# Density, band gap and mean nearest-neighbour distance of crystals of space group C2/c

The table below gives the calculated density, band gap and mean nearest-neighbour distance of 15 crystals of space group C2/c, obtained with PBEsol in VASP.

```
crystal,density (g/cm³),band gap (eV),mean nearest-neighbour distance (Å)
Sb2Te3,6.6,0.0,2.9037
NiSi,6.4,0.0,2.3379
Co2Os,15.2,0.0,2.4674
Rb3Bi2,5.0,0.0,3.4265
KAgGeO3,4.9,0.9,1.9794
LiAuO2,7.6,1.2,1.9853
Na2GeO2,3.0,1.5,2.0145
Sc3Ga2InN6,6.0,1.6,2.1653
Mg2SeS,3.5,2.1,2.6124
SnSeO4,4.8,2.6,1.8103
HfMo2O8,5.9,2.9,1.8276
Li2TaNbO6,5.3,3.8,1.9776
SiGeO4,3.0,4.1,1.6543
SrC2N2O2,2.8,5.1,1.4013
Li3HF2,2.1,6.1,1.9935
```

At the top end, Co2Os reaches a density of 15.2 g/cm³, and at the bottom end Li3HF2 has 2.1 g/cm³. Crystals with a higher density tend to have a smaller band gap. Compare Li2TaNbO6 and Na2GeO2: 5.3 g/cm³ against 3.0 g/cm³ for the density, but 3.8 eV against 1.5 eV for the band gap, so the band gap of Li2TaNbO6 is larger despite its higher density.